## Table of density, mean nearest-neighbour distance and formation energy for a set of crystals of space group Cm

Using UPET with PET-OMAD-S, we computed the density, mean nearest-neighbour distance and formation energy for a set of 10 crystals of space group Cm, listed in the table that follows.

| crystal | density (g/cm³) | mean nearest-neighbour distance (Å) | formation energy (eV/atom) |
|---|---|---|---|
| AlGaS3 | 3.4 | 2.2926 | -0.85 |
| AlGa2InS6 | 3.9 | 2.3176 | -0.74 |
| Al2Ga2PN3 | 4.3 | 1.9811 | -0.68 |
| LiAsSe2 | 4.8 | 2.4662 | -0.55 |
| Ga2AsP | 4.8 | 2.3804 | -0.35 |
| Al8Cu4AgIr3 | 8.2 | 2.4856 | -0.35 |
| Al7InSb2As2P4 | 3.6 | 2.4257 | -0.34 |
| Pb4Te2SeS | 8.4 | 2.9612 | -0.27 |
| In7As3P4 | 5.1 | 2.5650 | -0.20 |
| Ge3SnTe4 | 6.4 | 2.8767 | -0.14 |

The mean nearest-neighbour distance spans from 1.9811 Å for Al2Ga2PN3 up to 2.9612 Å for Pb4Te2SeS. The formation energy and the mean nearest-neighbour distance follow each other fairly well. A higher formation energy usually means a larger mean nearest-neighbour distance. An exception to this trend shows up with Ga2AsP and LiAsSe2. Although Ga2AsP has the higher formation energy of the two (-0.35 eV/atom against -0.55 eV/atom), its mean nearest-neighbour distance is smaller, at 2.3804 Å against 2.4662 Å.